**A table of elastic constant C44, mean nearest-neighbour distance, elastic constant C12 and maximum zone-centre phonon frequency without LO shift for crystals that contain aluminium**

Using UPET at the PET-MAD-S 1.6 level, the elastic constant C44, mean nearest-neighbour distance, elastic constant C12 and maximum zone-centre phonon frequency without LO shift were worked out for 10 crystals that contain aluminium, as the table shows.

```
crystal             C44 (GPa)  mean nearest-neighbour distance (Å)  C12 (GPa)  max. phonon at Γ, no LO shift (cm⁻¹)
Al3In2As3P2 (R3m)       31.41                                2.464         43                                434.99
Al2Pb (CdI2 type)        0.84                                2.914         45                                292.30
AlAs (zinc blende)      52.39                                2.460         50                                353.05
AlIn4Sb5 (R3m)          19.97                                2.779         30                                308.14
AlGa3In2P6 (P3m1)       33.63                                2.393         51                                451.97
Al5P3N2 (R3m)           55.59                                2.086         53                                725.55
TiAl4Cu (I4/mmm)        52.91                                2.624         68                                381.63
NaAlGa3 (P6/mmm)         7.63                                2.782         27                                293.23
TiTaAl2 (P3m1)          21.24                                2.821        199                                386.56
TiAl2Rh (P-6m2)         74.52                                2.615         83                                350.00
```

Broadly, the crystals with the larger mean nearest-neighbour distances were those with the lower maximum zone-centre phonon frequencies without LO shift. A counterexample came from TiTaAl2 and TiAl2Rh: with 2.821 Å the mean nearest-neighbour distance of TiTaAl2 was larger than the 2.615 Å of TiAl2Rh, but its maximum zone-centre phonon frequency without LO shift of 386.56 cm⁻¹ was higher than 350.00 cm⁻¹. The highest maximum zone-centre phonon frequency without LO shift belonged to Al5P3N2 (725.55 cm⁻¹), the lowest to Al2Pb (292.30 cm⁻¹).